A table of crystals that contain germanium with their Young's modulus, density and transverse speed of sound

Below are the Young's modulus, density and transverse speed of sound of 10 crystals that contain germanium. We calculated them with MACE-MPA-0, using MACE.

| crystal | Young's modulus (GPa) | density (g/cm³) | transverse speed of sound (km/s) |
|---|---|---|---|
| TiGe2SnO6 (R3m) | 63.80 | 5.0 | 2.150 |
| BaZrAl4Si2Ge2 (P2/m) | 80.02 | 4.2 | 2.713 |
| Si9GeSn2 (P31m) | 98.50 | 3.4 | 3.361 |
| PbGeO3 (R32) | 99.74 | 8.2 | 2.113 |
| MgGeSn2O6 (R3) | 112.97 | 5.6 | 2.721 |
| Ti4Si3Ge (Fmmm) | 113.77 | 4.9 | 2.958 |
| Co4PtRu2Si2Ge2 (P3m1) | 130.49 | 9.4 | 2.232 |
| Pt4SiGe3 (Pm) | 131.06 | 13.0 | 1.924 |
| NiPtRu2Si3Ge (Pm) | 204.78 | 9.0 | 2.958 |
| Fe8Si7Ge (R3) | 299.09 | 6.8 | 4.255 |

The density ranges from 3.4 g/cm³ for Si9GeSn2 to 13.0 g/cm³ for Pt4SiGe3. Here Young's modulus and density mostly rise together. A higher Young's modulus usually comes with a higher density.

Fe8Si7Ge is an exception. Its Young's modulus is higher than that of Co4PtRu2Si2Ge2 (299.09 GPa against 130.49 GPa). Yet its density is lower: 6.8 g/cm³ against 9.4 g/cm³. 3 crystals in the table contain platinum. Their mean density is 10.5 g/cm³. The rest average 5.4 g/cm³. Si9GeSn2 has a Young's modulus of 98.50 GPa, and PbGeO3 one of 99.74 GPa. That is nearly the same. Yet the density is 3.4 g/cm³ for Si9GeSn2 and 8.2 g/cm³ for PbGeO3.